The maximum zone-centre phonon frequency without LO shift, minimum optical phonon frequency and mean nearest-neighbour distance of crystals of space group Cmmm

Here are the maximum zone-centre phonon frequency without LO shift, minimum optical phonon frequency and mean nearest-neighbour distance I calculated for 7 crystals of space group Cmmm, using EAM as implemented in LAMMPS.

```json
[
  {"crystal": "Fe2CoNi", "max. phonon at Γ, no LO shift (cm⁻¹)": 297, "min. optical phonon at Γ (cm⁻¹)": 85.9, "mean nearest-neighbour distance (Å)": 2.5144},
  {"crystal": "Fe2CoCu", "max. phonon at Γ, no LO shift (cm⁻¹)": 285, "min. optical phonon at Γ (cm⁻¹)": 91.3, "mean nearest-neighbour distance (Å)": 2.5356},
  {"crystal": "Fe2CoPd", "max. phonon at Γ, no LO shift (cm⁻¹)": 270, "min. optical phonon at Γ (cm⁻¹)": 83.0, "mean nearest-neighbour distance (Å)": 2.6029},
  {"crystal": "Fe2CoPt", "max. phonon at Γ, no LO shift (cm⁻¹)": 269, "min. optical phonon at Γ (cm⁻¹)": 82.2, "mean nearest-neighbour distance (Å)": 2.5585},
  {"crystal": "NiAg3", "max. phonon at Γ, no LO shift (cm⁻¹)": 208, "min. optical phonon at Γ (cm⁻¹)": 58.1, "mean nearest-neighbour distance (Å)": 2.8186},
  {"crystal": "NiAg7", "max. phonon at Γ, no LO shift (cm⁻¹)": 192, "min. optical phonon at Γ (cm⁻¹)": 60.9, "mean nearest-neighbour distance (Å)": 2.8229},
  {"crystal": "Ag3Au", "max. phonon at Γ, no LO shift (cm⁻¹)": 182, "min. optical phonon at Γ (cm⁻¹)": 61.5, "mean nearest-neighbour distance (Å)": 2.8558}
]
```

The maximum zone-centre phonon frequency without LO shift and the mean nearest-neighbour distance broadly run against each other here, so that a higher maximum zone-centre phonon frequency without LO shift usually comes with a smaller mean nearest-neighbour distance. An example that does not follow the pattern is Fe2CoPd, whose maximum zone-centre phonon frequency without LO shift of 270 cm⁻¹ exceeds the 269 cm⁻¹ of Fe2CoPt, while the mean nearest-neighbour distance of Fe2CoPd (2.6029 Å) is larger than that of Fe2CoPt (2.5585 Å).

Ag3Au comes out with the largest mean nearest-neighbour distance in the table (2.8558 Å), and Fe2CoNi with the smallest mean nearest-neighbour distance (2.5144 Å). The series Fe2CoNi 2.5144 Å, Fe2CoPd 2.6029 Å, Fe2CoPt 2.5585 Å, in which a single element is replaced by the next one down its group, shows the mean nearest-neighbour distance going up at some steps and down at others.